Using GPAW with HSE06@PBE, I obtained minimum direct gaps for 16 crystals that contain phosphorus. These are listed in the table. For the structures, I used those obtained earlier by relaxation with PBE. Unlike the other values, the mean atomic mass follows from the formula alone.

| crystal | mean atomic mass (u) | minimum direct gap (eV) |
|---|---|---|
| LiMgP (P-62m) | 20.74 | 1.3 |
| Al6Ga2P7N (Cm) | 33.26 | 1.3 |
| Tl6SbPO6 (Cm) | 105.36 | 1.5 |
| B4SbP3 (P-43m) | 32.24 | 1.6 |
| K4ZnP2 (R-3m) | 40.53 | 1.6 |
| B3PN2 (Imm2) | 15.24 | 1.7 |
| Al4B3P7 (Cm) | 25.51 | 1.7 |
| K4BeP2 (R-3m) | 32.48 | 1.8 |
| Na3PSe4 (I-43m) | 51.98 | 2.1 |
| AlBSbP (R3m) | 47.63 | 2.1 |
| LiBeP (P4/nmm) | 15.64 | 2.3 |
| Ca2PI (R-3m) | 59.51 | 2.9 |
| Ba2TaPO6 (Fm-3m) | 58.26 | 3.1 |
| Li3PSe2S2 (P-42_1m) | 34.23 | 3.2 |
| AlGa2P3O12 (C2) | 25.07 | 6.7 |
| CaLi2MgP2O8 (P-3) | 19.16 | 7.4 |

I see no clear relation between the minimum direct gap and the mean atomic mass in this table.